Data set: degree of spin polarisation near the Fermi level, net spin moment per atom and density of states near the Fermi level of crystals that contain oxygen

We calculate the degree of spin polarisation near the Fermi level, net spin moment per atom and density of states near the Fermi level of 8 crystals that contain oxygen with PBEsol, running the unnamed code, and collect the results in this table.

| crystal | degree of spin polarisation (%) | net moment per atom (μB) | DOS within 0.2 eV of the Fermi level (states/eV per atom) |
|---|---|---|---|
| Gd4BiSbO4 (P4/mmm) | 8.56 | 2.8 | 0.15 |
| Ba2FePbO6 (Fm-3m) | 31.86 | 0.3 | 0.12 |
| Y2MnFeO6 (P-6m2) | 34.97 | 0.8 | 0.29 |
| BaHfFe2O6 (P4/mmm) | 52.81 | 0.4 | 0.52 |
| SrTiBi2O6 (P4/mmm) | 57.74 | 0.2 | 0.36 |
| ScTiO3 (R-3c) | 73.62 | 0.2 | 0.45 |
| TiTaO4 (P-4m2) | 81.32 | 0.1 | 0.74 |
| GaFe2BiO6 (R3) | 99.63 | 0.6 | 0.49 |

The density of states near the Fermi level ranges from 0.12 states/eV per atom for Ba2FePbO6 to 0.74 states/eV per atom for TiTaO4. As a rule, though not without exceptions, the degree of spin polarisation near the Fermi level is higher where the density of states near the Fermi level is higher. The tendency does not hold for BaHfFe2O6 and ScTiO3. Although BaHfFe2O6 has a higher density of states near the Fermi level (0.52 states/eV per atom, against 0.45 states/eV per atom for ScTiO3), its degree of spin polarisation near the Fermi level of 52.81 % is lower than the 73.62 % of ScTiO3. The 3 crystals that contain titanium have a mean density of states near the Fermi level of 0.52 states/eV per atom. The others average 0.31 states/eV per atom.